Below are 11 crystals that contain gallium with their effective hole mass and effective electron mass. The values come from PBE calculations in ABINIT. Unlike the other columns, the mean atomic mass comes directly from the formula.

| crystal | hole mass (mₑ) | electron mass (mₑ) | mean atomic mass (u) |
|---|---|---|---|
| Sc2AlGaN4 (Cm) | 0.43 | 0.4 | 30 |
| ZnGa2S4 (I-4) | 0.47 | 0.2 | 48 |
| Al2GaInP4 (Cm) | 0.33 | 0.2 | 45 |
| GaInCdO4 (R3m) | 0.86 | 0.1 | 52 |
| Ga2CoO4 (spinel) | 3.40 | 0.3 | 37 |
| LuGaO3 (P6_3/mmc) | 1.19 | 0.3 | 59 |
| Ga3InP4 (Cm) | 0.21 | 0.1 | 56 |
| ScAl2GaO6 (P-3m1) | 0.88 | 0.4 | 26 |
| GaCuS2 (I-42d) | 0.29 | 0.1 | 49 |
| Ga2InBiO6 (R-3) | 2.19 | 0.8 | 56 |
| GaN (wurtzite) | 0.39 | 0.2 | 42 |

Where the effective electron mass is larger, the effective hole mass is mostly larger too. Compare Al2GaInP4 with GaInCdO4: the effective electron mass is 0.2 mₑ and 0.1 mₑ respectively, so Al2GaInP4 has the larger effective electron mass, yet its effective hole mass is smaller (0.33 mₑ against 0.86 mₑ). The tendency also fails for Sc2AlGaN4 and Ga2CoO4. Although Sc2AlGaN4 has the larger effective electron mass of the two (0.4 mₑ, against 0.3 mₑ for Ga2CoO4), its effective hole mass is smaller: 0.43 mₑ as opposed to 3.40 mₑ.